## Calculated band gaps for crystals that contain niobium

The table lists the band gaps of 10 crystals that contain niobium, calculated with HSE06@PBE in GPAW. The crystal structures had been relaxed with PBEsol before these calculations. Unlike the other columns, the mean atomic mass is derived from the formula rather than calculated.

| crystal | band gap (eV) | mean atomic mass (u) |
|---|---|---|
| NaNbS2 (P6_3/mmc) | 1.00 | 45.00 |
| KNbS3 (R3m) | 1.12 | 45.64 |
| NaLiNb2N4 (P2/m) | 2.06 | 33.97 |
| Li3NbTe3S (R3m) | 2.41 | 66.07 |
| NbInS2O2 (P2_1) | 2.79 | 50.64 |
| LaNbPb2O6 (Fm-3m) | 2.85 | 74.22 |
| Ba2NbBiO6 (I4/m) | 3.50 | 67.25 |
| SrLi2TaNbO7 (I4mm) | 3.57 | 40.61 |
| NbInO4 (Cmmm) | 4.05 | 45.29 |
| NaNbO3 (R3c) | 4.57 | 32.78 |

The band gap spans from 1.00 eV for NaNbS2 to 4.57 eV for NaNbO3. The band gap and the mean atomic mass show no clear relation in this set. Averaged over the 6 crystals that contain oxygen, the band gap is 3.56 eV, against 1.65 eV for the other crystals. Although their band gap is almost equal, at 3.50 eV for Ba2NbBiO6 and 3.57 eV for SrLi2TaNbO7, the two differ clearly in mean atomic mass: 67.25 u against 40.61 u.